## Minimum direct gap and shortest interatomic distance of crystals of two elements

The table collects PBE+D3(BJ) results from the unnamed code for the minimum direct gap and shortest interatomic distance of 10 crystals of two elements. The calculations do not produce the mean atomic mass, which follows from the chemical formula.

| crystal | structure | minimum direct gap (eV) | shortest distance (Å) | mean atomic mass (u) |
|---|---|---|---|---|
| InSe | P6_3/mmc | 0.4 | 2.660 | 97 |
| HgI2 | 2H-MoS2 type | 0.5 | 3.073 | 151 |
| SnS | Cmcm | 0.6 | 2.599 | 75 |
| GeSe | GeS type | 0.9 | 2.584 | 76 |
| HfS3 | P2_1/m | 1.1 | 2.096 | 69 |
| SnS2 | CdI2 type | 1.7 | 2.583 | 61 |
| WS2 | P6_3/mmc | 1.8 | 2.407 | 83 |
| BeI2 | CdI2 type | 3.0 | 2.658 | 88 |
| ZnF2 | CdCl2 type | 4.0 | 2.074 | 34 |
| HfO2 | CdI2 type | 4.9 | 2.108 | 70 |

HfO2 has the largest minimum direct gap in the table (4.9 eV), and InSe has the smallest minimum direct gap (0.4 eV). The data show a broad trend in which the shortest interatomic distance is smaller where the minimum direct gap is larger. BeI2 departs from this trend: its minimum direct gap is larger than that of HfS3 (3.0 eV against 1.1 eV), yet its shortest interatomic distance is larger (2.658 Å against 2.096 Å).